Calculated defect formation energy and gap between filled and empty levels for 7 point defects in crystals that contain selenium are given in the table. The calculations used PBE+D3(BJ) as implemented in GPAW 26.7.0.

```
crystal	crystal structure	defect	defect formation energy (eV)	gap between filled and empty levels (eV)
Sn2Se3S	C2/m	S-on-Se antisite (site 2 of 3), cell of 24 atoms	-0.233	0.58
Mo4Te2Se5S	Pm	Se-on-Te antisite (site 2 of 2), cell of 24 atoms	-0.733	0.55
BiSb3Te5Se	R3m	Te vacancy (site 1 of 5), cell of 29 atoms	1.562	0.20
Mo2Se3S	P3m1	S vacancy, −1% biaxial strain in the (0001) plane, cell of 23 atoms	3.530	0.12
Mo2TeSe3	Pmn2_1	Se-on-Mo antisite (next to 6 Se), cell of 24 atoms	4.989	0.00
WMo3Se2S6	P3m1	S vacancy (site 5 of 6), cell of 35 atoms	3.336	0.00
Ga4TeSeS2	P3m1	Se vacancy, cell of 31 atoms	2.895	0.00
```

The defect formation energy and the gap between filled and empty levels broadly move in opposite directions. Crystals with a higher defect formation energy mostly have a smaller gap between filled and empty levels. An exception is the S vacancy in Mo2Se3S: its defect formation energy (3.530 eV) is higher than that of the Se vacancy in Ga4TeSeS2 (2.895 eV), yet its gap between filled and empty levels (0.12 eV) is larger than that of the Se vacancy in Ga4TeSeS2 (0.00 eV). The defect formation energy ranges from -0.733 eV for the Se-on-Te antisite in Mo4Te2Se5S to 4.989 eV for the Se-on-Mo antisite in Mo2TeSe3.

Only neutral defects are considered here, and the energies assume exchange of atoms with the pure elements.